We used UPET with PET-OMAD-S to calculate the bulk modulus, Poisson's ratio and elastic constant C44 of 12 crystals of space group Fm-3m, and the table summarizes what came out.

```json
[
  {"crystal": "Cs2SnI6", "bulk modulus (GPa)": 11, "Poisson's ratio": 0.256, "C44 (GPa)": 8},
  {"crystal": "Li3Mg", "bulk modulus (GPa)": 19, "Poisson's ratio": 0.336, "C44 (GPa)": 15},
  {"crystal": "Li3Zn", "bulk modulus (GPa)": 25, "Poisson's ratio": 0.345, "C44 (GPa)": 20},
  {"crystal": "Cs2AgBiBr6", "bulk modulus (GPa)": 25, "Poisson's ratio": 0.337, "C44 (GPa)": 7},
  {"crystal": "Rb2InAgBr6", "bulk modulus (GPa)": 27, "Poisson's ratio": 0.331, "C44 (GPa)": 8},
  {"crystal": "Li3Bi", "bulk modulus (GPa)": 28, "Poisson's ratio": 0.219, "C44 (GPa)": 38},
  {"crystal": "Rb2NbSbO6", "bulk modulus (GPa)": 167, "Poisson's ratio": 0.227, "C44 (GPa)": 99},
  {"crystal": "K2TaSbO6", "bulk modulus (GPa)": 174, "Poisson's ratio": 0.229, "C44 (GPa)": 94},
  {"crystal": "K2TaPO6", "bulk modulus (GPa)": 213, "Poisson's ratio": 0.208, "C44 (GPa)": 156},
  {"crystal": "LiW2O6", "bulk modulus (GPa)": 230, "Poisson's ratio": 0.286, "C44 (GPa)": 64},
  {"crystal": "AgW2O6", "bulk modulus (GPa)": 235, "Poisson's ratio": 0.307, "C44 (GPa)": 58},
  {"crystal": "CuW2O6", "bulk modulus (GPa)": 236, "Poisson's ratio": 0.327, "C44 (GPa)": 44}
]
```

The bulk modulus is highest for CuW2O6 (236 GPa) and lowest for Cs2SnI6 (11 GPa). As a rule, though not in every case, the crystals with a higher bulk modulus are also those with a higher elastic constant C44. CuW2O6 and Rb2NbSbO6 run against this tendency. Although the bulk modulus of CuW2O6 is higher, 236 GPa as against 167 GPa, its elastic constant C44 (44 GPa) is lower than that of Rb2NbSbO6 (99 GPa). The mean bulk modulus is 209 GPa among the 6 crystals that contain oxygen and 22 GPa among those that do not.